**Gap between filled and empty levels, change in volume per atom, distance to the site's neighbours and maximum atomic spin moment of point defects in crystals that contain tantalum**

The table below lists the gap between filled and empty levels, change in volume per atom, distance to the site's neighbours and maximum atomic spin moment of 6 point defects in crystals that contain tantalum, all calculated with r2SCAN in VASP.

```
crystal    crystal structure                      defect  gap between filled and empty levels (eV)  change in volume (%)  mean distance to neighbours (Å)  max. spin moment of an atom (μB)
Ta2O5                   C2/c                        5% N                                      0.86                 0.782                           1.9823                               0.5
LiTaO3                   R3c  Ba-doped, cell of 40 atoms                                      1.17                 4.583                           2.4627                               0.6
Ta3S5                     P1                      10% Cl                                      0.00                 1.782                           2.5444                               0.7
TaRuSb          half-Heusler  Mn-doped, cell of 24 atoms                                      0.00                -0.780                           2.6148                               1.5
TaNbAl2O8                 Cm                     6.25% P                                      1.13                 3.354                           2.3310                               0.3
ScTaO4                  P2/c                      25% Hf                                      0.00                 1.437                           2.0784                               0.2
```

If you compare two crystals from the table, the one with the larger change in volume per atom usually also has the larger gap between filled and empty levels. Compare Ta3S5 with 10% Cl with Ta2O5 with 5% N. Although Ta3S5 with 10% Cl has a larger change in volume per atom (1.782 % versus 0.782 %), its gap between filled and empty levels is smaller (0.00 eV versus 0.86 eV).